## Computed density and volume per atom for crystals of space group P-62m

The table below lists the density and volume per atom of 10 crystals of space group P-62m, calculated with PET-OMat-S in UPET 0.3.1. Mean atomic masses were taken from the formulas, not from the calculations.

<table>
<tr><th>crystal</th><th>mean atomic mass (u)</th><th>density (g/cm³)</th><th>volume per atom (Å³)</th></tr>
<tr><td>MnFeSb</td><td>78</td><td>8.2</td><td>15.775</td></tr>
<tr><td>Zr6NiGe2</td><td>83</td><td>7.0</td><td>19.742</td></tr>
<tr><td>LaPdSn</td><td>121</td><td>8.3</td><td>24.343</td></tr>
<tr><td>LaZnNi</td><td>88</td><td>7.3</td><td>19.987</td></tr>
<tr><td>MnFeP</td><td>47</td><td>6.9</td><td>11.308</td></tr>
<tr><td>MnFeBi</td><td>107</td><td>9.9</td><td>17.901</td></tr>
<tr><td>LaRhSn</td><td>120</td><td>8.6</td><td>23.312</td></tr>
<tr><td>V3Ag2TeS6</td><td>57</td><td>5.3</td><td>17.969</td></tr>
<tr><td>GaAg2</td><td>95</td><td>9.1</td><td>17.340</td></tr>
<tr><td>MnFeAs</td><td>62</td><td>7.8</td><td>13.110</td></tr>
</table>

In most cases a crystal with a higher mean atomic mass than another also has a larger volume per atom. One pair that goes against it is MnFeSb (mean atomic mass 78 u, volume per atom 15.775 Å³) and V3Ag2TeS6 (mean atomic mass 57 u, volume per atom 17.969 Å³). MnFeSb has the higher mean atomic mass, yet its volume per atom is smaller. Start with the extremes: the volume per atom is largest for LaPdSn, at 24.343 Å³, and smallest for MnFeP, at 11.308 Å³.